## Crystals that contain lutetium: band gaps from calculations

For 20 crystals that contain lutetium we calculated the band gaps with LAK in VASP 6.6.1, and the table collects the results. These calculations use structures that were relaxed with a different method, PBEsol. We didn't compute the mean atomic mass. It is set by the formula of each crystal. Keep in mind that a calculation of this kind cannot show whether each of these crystals can actually be made. Some of them exist only on paper.

```
crystal             band gap (eV)  mean atomic mass (u)
LuZrHf2 (P-6m2)              0.00                 155.8
LuNi2B2C (I4/mmm)            0.00                  54.3
LaLuPCl (R3m)                0.00                  95.1
LuGaO3 (P6_3/mmc)            3.57                  58.5
Lu2MgO4 (I4/mmm)             4.05                  62.6
LuTaO4 (P2/c)                4.72                  70.0
Lu3NiPt2Bi3 (Imm2)           0.00                 177.9
Lu3PdPt2Bi3 (Imm2)           0.00                 183.2
Lu3TiN4 (Pm-3m)              0.00                  78.6
LuYScAlO6 (R3)               5.12                  43.2
LuBrO (P4/nmm)               5.11                  90.3
Lu2AlGaO6 (R3)               4.61                  54.3
CaLu2CrO6 (R-3)              0.58                  53.8
Lu2AlGaO6 (Cm)               4.54                  54.3
LuN (rock salt)              0.38                  94.5
Lu2ScAlO6 (R3)               5.42                  51.8
LuScPCl (R3m)                0.00                  71.6
LuBi2 (Cmce)                 0.00                 197.6
LiLu4AlS8 (F-43m)            2.03                  70.7
LuYPCl (R3m)                 0.00                  82.6
```

The 9 crystals that contain oxygen have a mean band gap of 4.19 eV. For the rest, the mean is 0.22 eV. As a rough pattern, crystals with a larger band gap tend to have a lower mean atomic mass, though not every pair follows it. One pair that breaks the pattern is LuBrO and LuNi2B2C. The band gap of LuBrO is 5.11 eV and that of LuNi2B2C is 0.00 eV, yet the mean atomic mass of LuBrO, 90.3 u, is higher than the 54.3 u of LuNi2B2C.